**Summary of band gap and electron affinity across films that contain titanium**

For 10 films that contain titanium, the table lists band gap and electron affinity. These are calculated values, obtained with LDA+U in SIESTA. For the geometries, I used structures that had been relaxed with PBEsol beforehand.

```
crystal         crystal structure    film  band gap (eV)  electron affinity (eV)
MgTiO3(11-20)                 R-3   5.1 Å          3.451                   3.486
Sr2HfTiO6(100)               I4/m  11.2 Å          3.271                   3.008
MgTi2O5(001)                 Cmcm  15.0 Å          2.587                   3.617
TiO2(110)                I4_1/amd   6.7 Å          2.554                   4.099
Sr2ZrTiO6(100)               I4/m   5.6 Å          3.936                   1.405
TiGeO4(100)                Pmn2_1   8.7 Å          2.057                   4.429
TiSiO4(010)                  Cmmm   9.5 Å          0.863                   6.760
ZrTiO4(100)                  Pmma   3.9 Å          3.366                   3.928
HfTiO4(001)                  P2_1   5.1 Å          3.146                   1.801
Ti2O3(100)                   Pnma   3.9 Å          0.482                   4.091
```

Of all the crystals here, TiSiO4(010) has the largest electron affinity (6.760 eV) and Sr2ZrTiO6(100) the smallest (1.405 eV). Broadly, the larger the band gap, the smaller the electron affinity, though the rule is not strict. MgTiO3(11-20) has a larger band gap than HfTiO4(001) (3.451 eV against 3.146 eV), but its electron affinity, 3.486 eV, is larger than that of HfTiO4(001), 1.801 eV.